Below are distance to the site's neighbours, substitution energy and change in volume per atom of 8 point defects in crystals that contain cadmium, calculated with PET-OMat-S using UPET.

```
crystal     crystal structure                      defect  mean distance to neighbours (Å)  substitution energy (eV)  change in volume (%)
Li6ZnCd                  R-3m  Au-doped, cell of 32 atoms                            2.926                      −1.2                 −1.62
K4CdAs2                  R-3m  Ca-doped, cell of 28 atoms                            3.669                      −0.5                 −2.53
CdSiAs2                 I-42d  Ga-doped, cell of 40 atoms                            2.562                       0.2                 −0.55
CdPt3              Cu3Au type  As-doped, cell of 32 atoms                            2.826                       0.4                 −0.49
CdTe              zinc blende  Zr-doped, cell of 32 atoms                            2.826                       0.7                  0.90
ZnCdSi2As4                I-4  Au-doped, cell of 64 atoms                            2.552                       0.8                  0.33
Al2CdSe4                  I-4  Bi-doped, cell of 35 atoms                            2.873                       1.8                  1.71
Cd4Hg2Se5S               P3m1  Bi-doped, cell of 36 atoms                            2.859                       2.4                  1.71
```

A mean change in volume per atom of −0.92 % holds for the 3 crystals that contain arsenic, against 0.44 % for the rest. As a rule, the entries with a higher substitution energy are also those with a larger change in volume per atom. Compare Ca-doped K4CdAs2 with Au-doped Li6ZnCd. Ca-doped K4CdAs2 has the higher substitution energy, −0.5 eV against −1.2 eV, and still its change in volume per atom of −2.53 % is smaller than the −1.62 % of Au-doped Li6ZnCd. Each defect is neutral, and atoms added or removed are exchanged with the pure elements.